Data on crystals of space group I-4m2 that contain selenium: volume per atom, formation energy and band gap

Calculations with LDA in SIESTA provided the volume per atom, formation energy and band gap for the 9 crystals of space group I-4m2 that contain selenium in the following table.

```
crystal     volume per atom (Å³)  formation energy (eV/atom)  band gap (eV)
RbHg2AsSe                   32.1                      −0.279           0.00
Hg5Te3Se2                   32.1                      −0.115           0.00
Zn5SeS4                     19.6                      −0.814           2.04
Hg3Te2Se                    31.9                      −0.151           0.00
RbCd2AsSe                   31.9                      −0.374           0.00
Zn5Te3Se2                   25.6                      −0.337           1.04
RbMg2AsSe                   31.1                      −0.759           0.62
LiIn2BiSe2                  28.6                      −0.517           0.00
GeSb2Se4                    25.7                      −0.163           0.00
```

- A close match in volume per atom does not mean a close match in band gap: Zn5Te3Se2 and GeSb2Se4 have 25.6 Å³ and 25.7 Å³, but 1.04 eV and 0.00 eV.
- Crystals with a larger volume per atom mostly have a smaller band gap.
- This does not hold for RbMg2AsSe and GeSb2Se4. The volume per atom of RbMg2AsSe is larger (31.1 Å³ against 25.7 Å³), while its band gap is larger (0.62 eV against 0.00 eV).
- The 3 crystals that contain mercury have a mean volume per atom of 32.0 Å³, while the others average 27.1 Å³.

The LDA results for band gaps usually underestimate the measured values.